# Crystals that contain palladium: calculated maximum atomic spin moment and volume per atom

Using PBE+U as implemented in VASP 6.6.1, we computed the maximum atomic spin moment and volume per atom of 10 crystals that contain palladium. The table below summarizes these values.

| crystal | max. spin moment of an atom (μB) | volume per atom (Å³) |
|---|---|---|
| EuPd4Bi12 (Im-3) | 6.8 | 29.60 |
| Gd6CdPd7 (R-3) | 7.0 | 22.12 |
| Eu3Pd4As4 (Pmmm) | 6.7 | 21.79 |
| Gd2Pd2Ge (Fdd2) | 7.0 | 21.42 |
| Gd3Pd2SiAs2 (Cmcm) | 6.9 | 21.09 |
| Eu4Cu4Pd8C (P4/mmm) | 6.7 | 17.72 |
| Gd3Pd7P4 (C2/m) | 6.9 | 17.15 |
| EuPd2C2 (Fddd) | 6.7 | 15.20 |
| Ba2Mn3Pd7O14 (C2/m) | 4.5 | 13.97 |
| CrPdO3 (C2/c) | 3.0 | 11.37 |

There is a broad tendency for the volume per atom to be larger in crystals whose maximum atomic spin moment is larger. Compare Gd3Pd7P4 with Eu3Pd4As4. The maximum atomic spin moment is larger for Gd3Pd7P4 (6.9 μB against 6.7 μB), but the volume per atom of Gd3Pd7P4 is smaller (17.15 Å³ against 21.79 Å³). The 4 crystals that contain gadolinium have a mean maximum atomic spin moment of 7.0 μB, while the others average 5.7 μB. It should be kept in mind that the calculations say nothing about whether each of these crystals can actually be made, and some are known only on paper.